Calculations with rev-vdW-DF2, carried out in VASP 6.6.1, yielded the effective hole mass and volume per atom of the 7 crystals that contain potassium shown in the table. The mean atomic mass listed in the table is obtained from the formula alone.

```
crystal     structure  mean atomic mass (u)  hole mass (mₑ)  volume per atom (Å³)
KAsO2            R-3m                    37           1.911                 14.39
K2CdCl2F2      P4/mmm                    43           1.158                 25.65
K2CdBr2F2      P4/mmm                    55           0.947                 27.40
K2CdI2F2       P4/mmm                    69           0.814                 30.51
KNaAlGaTe4       I222                    84           0.543                 30.21
KNaGa2Te4        I422                    89           0.523                 30.12
KInBrCl          Amm2                    67           0.400                 31.30
```

The largest effective hole mass in the table is found for KAsO2 (1.911 mₑ), the smallest for KInBrCl (0.400 mₑ). In most cases, the volume per atom is smaller where the effective hole mass is larger.

The tendency is not followed by K2CdI2F2 and KNaGa2Te4. Although the effective hole mass of K2CdI2F2 is larger (0.814 mₑ against 0.523 mₑ), its volume per atom is larger than that of KNaGa2Te4 (30.51 Å³ against 30.12 Å³). The effective hole mass decreases at every step of the series K2CdCl2F2 1.158 mₑ, K2CdBr2F2 0.947 mₑ, K2CdI2F2 0.814 mₑ, in which a single element moves down its group.